For 7 crystals that contain selenium I give here the maximum atomic spin moment and Fermi velocity. The values come from my own calculations with rev-vdW-DF2, run in VASP. Mean atomic masses are taken from the formula of each crystal. They are not calculated results.

| crystal | mean atomic mass (u) | max. spin moment of an atom (μB) | mean Fermi velocity (×10⁵ m/s) |
|---|---|---|---|
| CrTeSe (P3m1) | 86.19 | 2.6 | 4.3 |
| CrSe2 (CdI2 type) | 69.98 | 2.5 | 3.7 |
| MnFeTeSe (Pmm2) | 79.34 | 2.1 | 3.3 |
| Mn2TeSe (P4mm) | 79.11 | 1.6 | 2.7 |
| FeNiTeSe (Pmm2) | 80.28 | 1.5 | 2.6 |
| FeSe (zinc blende) | 67.41 | 0.6 | 4.1 |
| Cr2SeS (P4mm) | 53.76 | 0.3 | 2.4 |

On the whole, the mean atomic mass is higher where the maximum atomic spin moment is larger. The mean atomic mass of CrSe2 is lower than that of FeNiTeSe (69.98 u against 80.28 u), even though CrSe2 has the larger maximum atomic spin moment (2.5 μB against 1.5 μB).

I find the largest maximum atomic spin moment for CrTeSe and the smallest for Cr2SeS, at 2.6 μB and 0.3 μB respectively. Among the crystals that contain tellurium, 4 in all, the maximum atomic spin moment averages 2.0 μB. The remaining crystals average 1.1 μB.